The table below lists density of states near the Fermi level and mean nearest-neighbour distance for 15 crystals that contain bismuth, calculated with LDA in SIESTA 5.4.2. Mean atomic mass is fixed by composition and is listed for reference, not as a result.

```
crystal	DOS within 0.2 eV of the Fermi level (states/eV per atom)	mean nearest-neighbour distance (Å)	mean atomic mass (u)
BiO2 (I4_1/amd)	0.26	2.234	80.33
GaInBiSb (R3m)	0.09	2.740	128.82
MoBiN3 (P4mm)	0.15	1.984	69.39
TiBiO3 (R3m)	0.47	2.096	60.97
CuBiH4 (Cmmm)	0.23	1.748	46.09
VMnBi2Br2 (Pm)	0.75	2.594	113.94
AlPd3Bi2I2 (I-4m2)	0.40	2.819	127.25
In2AuBi2 (I4mm)	0.51	3.114	168.91
SnBi (rock salt)	0.55	3.115	163.84
Mg2Bi (P-6m2)	0.50	3.083	85.86
BiSbTe3 (C2/m)	0.16	2.943	142.71
In2AgBi2 (I4mm)	0.51	3.118	151.09
InIrBi (half-Heusler)	0.45	2.802	172.01
RuBiO3 (R3m)	0.56	2.047	71.61
In2BiSb (P4mm)	0.23	3.024	140.09
```

As a rule, mean atomic mass and mean nearest-neighbour distance go up together here: a higher mean atomic mass mostly comes with a larger mean nearest-neighbour distance. InIrBi goes against this: its mean atomic mass is higher than that of Mg2Bi (172.01 u against 85.86 u), yet its mean nearest-neighbour distance is smaller (2.802 Å against 3.083 Å). Of all entries, In2AgBi2 has the largest mean nearest-neighbour distance, at 3.118 Å. CuBiH4 has the smallest, at 1.748 Å.